The density of states near the Fermi level and work function of 11 films that contain tungsten in this table come from LDA calculations in SIESTA. The crystal structures were relaxed beforehand with PBEsol.

```
crystal           crystal structure                    film  DOS within 0.2 eV of the Fermi level (states/eV per atom)  work function (eV)
WP2(110)                       C2/m                  11.6 Å                                                       0.47                5.00
NbWGe4(110)                    C2/m                  12.4 Å                                                       0.49                4.91
HfWO4(100)                     Cmmm                   6.8 Å                                                       0.31                4.76
W2Mo(010)                      Fmmm                  11.1 Å                                                       0.72                4.63
WMoN2(10-10)                  P-3m1                   9.8 Å                                                       0.46                4.58
W2Si3Ge(010)                   Cmmm                  11.9 Å                                                       0.50                4.53
TaW3Si8(010)                   Cmmm                   7.9 Å                                                       0.61                4.51
WMoSi3Ge(010)                  Amm2                   9.1 Å                                                       0.47                4.41
WMoC(001)                    P2_1/c                   9.1 Å                                                       0.61                4.19
Ta5Re2W5Mo3(100)                  –  8 Å, Re at the surface                                                       0.99                3.87
WMo5(100)                      P2/m                   5.4 Å                                                       1.23                3.77
```

Where the density of states near the Fermi level is higher, the work function is usually smaller. The trend fails for W2Mo(010) against WMoSi3Ge(010). Density of states near the Fermi level: 0.72 states/eV per atom and 0.47 states/eV per atom. Work function: 4.63 eV and 4.41 eV. So W2Mo(010) has the higher density of states near the Fermi level, yet its work function is larger. The tendency also fails for NbWGe4(110) and WMoN2(10-10). With 0.49 states/eV per atom against 0.46 states/eV per atom, NbWGe4(110) has the higher density of states near the Fermi level, while its work function is larger: 4.91 eV against 4.58 eV. WP2(110) has the largest work function in the table, 5.00 eV, and WMo5(100) the smallest, 3.77 eV. Split by whether they contain molybdenum, the crystals give mean work function values of 4.24 eV (6 crystals) and 4.74 eV (the rest).